### Computed minimum optical phonon frequency and maximum zone-centre phonon frequency without LO shift of crystals of space group P-3m1

Listed below are 21 crystals of space group P-3m1 with their minimum optical phonon frequency and maximum zone-centre phonon frequency without LO shift, all calculated with PET-OMat-S in UPET.

```
crystal      min. optical phonon at Γ (cm⁻¹)  max. phonon at Γ, no LO shift (cm⁻¹)
CoCuSn2                               127.73                                 229.1
HfMo2N3                               107.48                                 582.8
Mn3Al2Co6Sb                           102.04                                 340.1
In3Co2Ni                              101.94                                 185.8
BaMg2P2                                97.97                                 295.5
Ni2Pt                                  91.75                                 268.6
Co2Pd                                  89.67                                 281.3
ZrTa2N3                                89.31                                 530.1
HfTa5C6                                72.01                                 675.2
Mn4Sn2CN                               59.55                                 563.3
BaCaLi2Bi2                             58.32                                 329.2
Ti3Al2W3C4                             53.99                                 672.3
Ni6Cu2PdSn3                            45.97                                 237.5
CuAg3Sn4                               42.34                                 176.8
Cu5AuSn6                               39.86                                 218.3
TiNb3Al2Rh6                            30.28                                 332.4
Pb6SeS5                                24.19                                 222.9
Sn2PbTe3                              -26.79                                 127.7
Mg2HgSe3                              -53.19                                 282.0
Mg4CdSnO6                             -57.44                                 575.5
NbV2                                 -118.98                                 286.7
```

Values of minimum optical phonon frequency range from -118.98 cm⁻¹ for NbV2 up to 127.73 cm⁻¹ for CoCuSn2. Here, maximum zone-centre phonon frequency without LO shift and minimum optical phonon frequency show no consistent connection. Crystals that contain cobalt, 4 in all, reach a mean minimum optical phonon frequency of 105.34 cm⁻¹. The remaining ones come to 32.74 cm⁻¹. Similar maximum zone-centre phonon frequency without LO shift need not mean similar minimum optical phonon frequency: Co2Pd (281.3 cm⁻¹, 89.67 cm⁻¹) and Mg2HgSe3 (282.0 cm⁻¹, -53.19 cm⁻¹) show this. In this table, a negative frequency stands for an imaginary one. Any such value shows the structure to be unstable as given.